## Calculated mean nearest-neighbour distance and maximum zone-centre phonon frequency without LO shift of crystals of space group I-4m2

This table gives mean nearest-neighbour distance and maximum zone-centre phonon frequency without LO shift for 14 crystals of space group I-4m2. The values are not measured. They were calculated with PET-MAD-S 1.6, using UPET 0.3.1.

```
crystal	mean nearest-neighbour distance (Å)	max. phonon at Γ, no LO shift (cm⁻¹)
PbBi2Te4	3.1329	115
HfTiO4	1.9818	676
Li2MgZrO4	2.0946	545
WMoC	2.0542	714
Al2GaN3	1.9023	783
RbCd2AsS	2.6667	316
Zn3Te2Se	2.5639	204
InB2Sb2As	2.3526	646
Si5Sn	2.4080	483
ZnPb2Te3	2.9139	165
ZnSn	2.7664	156
Sn4Pb	2.8696	175
LuSc2AlN4	2.1542	641
TiMoN	2.0498	708
```

When the crystals are compared by mean nearest-neighbour distance, those with a larger mean nearest-neighbour distance mostly have a lower maximum zone-centre phonon frequency without LO shift. Compare WMoC and HfTiO4. WMoC has the larger mean nearest-neighbour distance, 2.0542 Å against 1.9818 Å. Its maximum zone-centre phonon frequency without LO shift, however, is higher: 714 cm⁻¹ against 676 cm⁻¹.

Split the table in two groups. The 3 crystals that contain lead have a mean maximum zone-centre phonon frequency without LO shift of 152 cm⁻¹, and all others have a mean of 534 cm⁻¹. The highest maximum zone-centre phonon frequency without LO shift in the table belongs to Al2GaN3 (783 cm⁻¹), and the lowest to PbBi2Te4 (115 cm⁻¹).